Table of effective hole mass and band gap for crystals that contain molybdenum

Here we list 6 crystals that contain molybdenum together with their effective hole mass and band gap. The values are results of optB88-vdW calculations that we run in SIESTA. We take the structures from an earlier relaxation with PBE+D3(BJ).

| crystal | structure | hole mass (mₑ) | band gap (eV) |
|---|---|---|---|
| W3MoTe4Se4 | Cm | 1.18 | 0.615 |
| MoTeSe | P-6m2 | 0.85 | 0.479 |
| MoSeS | Imm2 | 0.82 | 0.734 |
| MoSeS | P-6m2 | 0.78 | 0.677 |
| W3MoSe2S6 | Cm | 0.67 | 0.802 |
| WMoTe2Se2 | P-6m2 | 0.65 | 0.410 |

The table places W3MoSe2S6 at one end of the band gap range, with 0.802 eV, and WMoTe2Se2 at the other, with 0.410 eV. The band gap does not follow the effective hole mass in any clear way here. Averaging the band gap gives 0.738 eV over the 3 crystals that contain sulfur and 0.501 eV over the others.